For each of 7 crystals with the rock-salt structure, the table gives the mean nearest-neighbour distance and Debye temperature as calculated with PW91 in SIESTA 5.4.2.

| crystal | mean nearest-neighbour distance (Å) | elastic Debye temperature (K) |
|---|---|---|
| MgO | 2.14 | 905 |
| HfN | 2.27 | 495 |
| YS | 2.77 | 372 |
| LaS | 2.95 | 304 |
| MgTe | 3.00 | 282 |
| RbF | 2.86 | 251 |
| PbSe | 3.12 | 197 |

A higher Debye temperature mostly goes with a smaller mean nearest-neighbour distance in these crystals. A deviation: LaS has Debye temperature 304 K and mean nearest-neighbour distance 2.95 Å, while RbF has Debye temperature 251 K and mean nearest-neighbour distance 2.86 Å. Although the Debye temperature of LaS is higher, its mean nearest-neighbour distance is larger. The Debye temperature ranges from 197 K for PbSe to 905 K for MgO.